# Density, volume per atom and shear modulus of crystals of space group Imm2

Calculations with MACE-MPA-0 in MACE 0.3.16 gave the density, volume per atom and shear modulus of the 16 crystals of space group Imm2 listed here. The mean atomic mass required no calculation. It was determined from the formula of each crystal.

| crystal | density (g/cm³) | mean atomic mass (u) | volume per atom (Å³) | shear modulus (GPa) |
|---|---|---|---|---|
| Cr3MoN2 | 7.529 | 46.66 | 10.291 | 81.68 |
| TiTaWC3 | 11.755 | 74.78 | 10.563 | 193.77 |
| HfSiGeSnO8 | 6.821 | 43.83 | 10.669 | 95.42 |
| TiTaNbC3 | 9.078 | 59.63 | 10.907 | 209.00 |
| Ta2NbN3 | 12.111 | 82.80 | 11.354 | 102.79 |
| AlGa2In2N5 | 5.973 | 46.61 | 12.958 | 73.69 |
| FeNiPt | 13.103 | 103.21 | 13.080 | 86.58 |
| MgZnCdO3 | 5.048 | 41.68 | 13.710 | 31.25 |
| CoNiPdSi6 | 5.122 | 43.62 | 14.142 | 32.15 |
| PdRh7Mo | 11.747 | 102.53 | 14.492 | 126.01 |
| Hf3MoN2 | 12.350 | 109.91 | 14.777 | 82.38 |
| Ti2AlAs | 4.985 | 49.41 | 16.458 | 48.87 |
| CsRbAl2As2O7 | 3.591 | 41.09 | 19.002 | 19.57 |
| EuZn2AlPt | 8.499 | 100.96 | 19.724 | 22.29 |
| AlGa2P3 | 3.442 | 43.23 | 20.856 | 42.13 |
| AlGa6Sb7 | 5.160 | 92.69 | 29.825 | 25.47 |

The highest shear modulus was found for TiTaNbC3, at 209.00 GPa. The lowest shear modulus belonged to CsRbAl2As2O7, at 19.57 GPa. Crystals with a higher shear modulus mostly had a smaller volume per atom. PdRh7Mo was an exception when compared with Cr3MoN2. Its shear modulus was higher, 126.01 GPa against 81.68 GPa, and yet its volume per atom was larger, 14.492 Å³ against 10.291 Å³.